Elastic constant C33, elastic constant C11 and density of crystals that contain aluminium

The elastic constant C33, elastic constant C11 and density of 15 crystals that contain aluminium follow. They were calculated with VASP, using SCAN. The mass column needs no calculation. The formula fixes it.

```json
[
  {"crystal": "Al4Sb3As (I-42m)", "C33 (GPa)": 92.5, "mean atomic mass (u)": 68.5, "C11 (GPa)": 93.03, "density (g/cm³)": 4.1},
  {"crystal": "Al2SbAs (P-4m2)", "C33 (GPa)": 100.0, "mean atomic mass (u)": 62.7, "C11 (GPa)": 121.68, "density (g/cm³)": 4.0},
  {"crystal": "Al2InAsP2 (I-4m2)", "C33 (GPa)": 114.6, "mean atomic mass (u)": 50.9, "C11 (GPa)": 146.68, "density (g/cm³)": 3.7},
  {"crystal": "AlSb (wurtzite)", "C33 (GPa)": 119.4, "mean atomic mass (u)": 74.4, "C11 (GPa)": 103.19, "density (g/cm³)": 4.2},
  {"crystal": "Al3BiSbP (P3m1)", "C33 (GPa)": 123.7, "mean atomic mass (u)": 73.8, "C11 (GPa)": 107.20, "density (g/cm³)": 4.5},
  {"crystal": "Al2GaAsP2 (I-4m2)", "C33 (GPa)": 136.2, "mean atomic mass (u)": 43.4, "C11 (GPa)": 166.13, "density (g/cm³)": 3.4},
  {"crystal": "Al3SbAs2 (P3m1)", "C33 (GPa)": 138.4, "mean atomic mass (u)": 58.8, "C11 (GPa)": 126.56, "density (g/cm³)": 3.9},
  {"crystal": "AlAs (wurtzite)", "C33 (GPa)": 164.6, "mean atomic mass (u)": 51.0, "C11 (GPa)": 141.75, "density (g/cm³)": 3.7},
  {"crystal": "Al2BAsP2 (I-4m2)", "C33 (GPa)": 197.8, "mean atomic mass (u)": 33.6, "C11 (GPa)": 188.15, "density (g/cm³)": 3.1},
  {"crystal": "YAlO3 (R32)", "C33 (GPa)": 235.4, "mean atomic mass (u)": 32.8, "C11 (GPa)": 343.98, "density (g/cm³)": 4.8},
  {"crystal": "YAlN2 (P4/mmm)", "C33 (GPa)": 354.7, "mean atomic mass (u)": 36.0, "C11 (GPa)": 380.90, "density (g/cm³)": 5.0},
  {"crystal": "ZrAl2PbO6 (P4/mmm)", "C33 (GPa)": 374.2, "mean atomic mass (u)": 44.8, "C11 (GPa)": 394.78, "density (g/cm³)": 7.4},
  {"crystal": "MgZrAl2O6 (P4/mmm)", "C33 (GPa)": 396.9, "mean atomic mass (u)": 26.5, "C11 (GPa)": 440.77, "density (g/cm³)": 4.7},
  {"crystal": "SrZrAl2O6 (P4/mmm)", "C33 (GPa)": 403.5, "mean atomic mass (u)": 32.9, "C11 (GPa)": 401.08, "density (g/cm³)": 5.5},
  {"crystal": "CaZrAl2O6 (P4/mmm)", "C33 (GPa)": 427.6, "mean atomic mass (u)": 28.1, "C11 (GPa)": 421.11, "density (g/cm³)": 4.8}
]
```

The mean atomic mass and the elastic constant C11 tend to move in opposite directions. A higher mean atomic mass usually comes with a lower elastic constant C11. An exception: ZrAl2PbO6 has a higher mean atomic mass than Al2BAsP2 (44.8 u against 33.6 u). Its elastic constant C11 is higher all the same (394.78 GPa against 188.15 GPa).